**Comparing crystals of space group Cm by mean nearest-neighbour distance and density**

The table below lists the mean nearest-neighbour distance and density of 9 crystals of space group Cm, all calculated with PET-MAD-S 1.6 in UPET.

```
crystal	mean nearest-neighbour distance (Å)	density (g/cm³)
AlB5N6	1.5781	3.45
Al3InB2N6	1.6617	3.58
VGaSb4S10	2.3552	3.87
Al4GaInN6	1.9090	4.58
AlGa5Sb3P3	2.4449	4.75
AlGa2SbAs2	2.4929	4.89
Ge5Sn	2.4970	5.33
Zn2Cd2SnTe5	2.7331	5.47
In2Ag2Si	2.8457	7.91
```

There is a clear tendency here for a higher density to come with a larger mean nearest-neighbour distance. Al4GaInN6 and VGaSb4S10 go against this trend. Al4GaInN6 has the higher density (4.58 g/cm³ against 3.87 g/cm³), yet its mean nearest-neighbour distance is smaller, at 1.9090 Å against 2.3552 Å. Of all the crystals here, In2Ag2Si has the largest mean nearest-neighbour distance (2.8457 Å) and AlB5N6 the smallest (1.5781 Å).

Whether all of these crystals can be made remains an open question that calculations of this kind do not answer, and some exist only on paper.